Listed below are 9 point defects in crystals that contain indium together with their maximum gap near the Fermi level and maximum atomic spin moment, as calculated with revPBE using SIESTA. All calculations start from structures relaxed beforehand with PBEsol.

| crystal | crystal structure | defect | max. gap near the Fermi level (eV) | max. spin moment of an atom (μB) |
|---|---|---|---|---|
| ZnIn4CdO8 | F-43m | N-doped, cell of 28 atoms | 0.67 | 0.55 |
| ScInN2 | P-3m1 | Sc vacancy (site 1 of 2), cell of 35 atoms | 1.29 | 0.23 |
| GaIn3O6 | R3 | F interstitial, cell of 41 atoms | 1.32 | 0.14 |
| In2O3 | Ia-3 | In vacancy (site 2 of 2), cell of 39 atoms | 1.35 | 0.30 |
| ScGaIn2O6 | R3 | Pb-doped, cell of 40 atoms | 1.45 | 0.22 |
| GaInO3 | P6_3/mmc | Ga vacancy, cell of 29 atoms | 1.53 | 0.53 |
| ScInCu2O4 | P-3m1 | In vacancy, cell of 31 atoms | 1.65 | 0.26 |
| Rb3InS3 | C2/m | Rb vacancy (next to 6 S), cell of 27 atoms | 2.77 | 0.16 |
| Al2GaInO6 | R3 | In vacancy, cell of 39 atoms | 3.07 | 0.46 |

Within this set, the maximum atomic spin moment does not follow the maximum gap near the Fermi level in any clear way. Of all entries, N-doped ZnIn4CdO8 shows the largest maximum atomic spin moment and the F interstitial in GaIn3O6 the smallest, with values of 0.55 μB and 0.14 μB.